**Calculated mean nearest-neighbour distance and density of crystals of space group P-6m2**

Listed below are the mean nearest-neighbour distance and density of 8 crystals of space group P-6m2. The numbers come from calculations with PET-OMat-S as the method and UPET as the code. Unlike the other columns, the mean atomic mass needs no calculation. It is fixed by the chemical formula.

\begin{tabular}{lrrr}
\hline
crystal & mean nearest-neighbour distance (Å) & mean atomic mass (u) & density (g/cm³) \\
\hline
NbPt6Mo & 2.7688 & 169.9 & 17.9 \\
TiWN2 & 2.1608 & 64.9 & 10.7 \\
Nb4BP2N & 2.3390 & 57.3 & 6.8 \\
Cr2CN & 2.0220 & 32.5 & 6.6 \\
AlIn3 & 3.1470 & 92.9 & 6.0 \\
Sc2Ni2Br3N3 & 2.2029 & 48.9 & 4.9 \\
MnGa2SiO6 & 1.8616 & 31.8 & 4.8 \\
Li2MnZnO4 & 1.9444 & 24.8 & 3.9 \\
\hline
\end{tabular}

In the density column, the top value is found for NbPt6Mo and the bottom value for Li2MnZnO4, 17.9 g/cm³ and 3.9 g/cm³ respectively. As a rule, where the mean atomic mass is higher, the density is higher too. The tendency does not hold for AlIn3 compared with Nb4BP2N. With 92.9 u its mean atomic mass is higher than the 57.3 u of Nb4BP2N, while its density of 6.0 g/cm³ is lower than 6.8 g/cm³. Why is AlIn3 less dense than Nb4BP2N when its atoms are heavier? They take up more room, at 25.74 Å³ per atom against 13.99 Å³.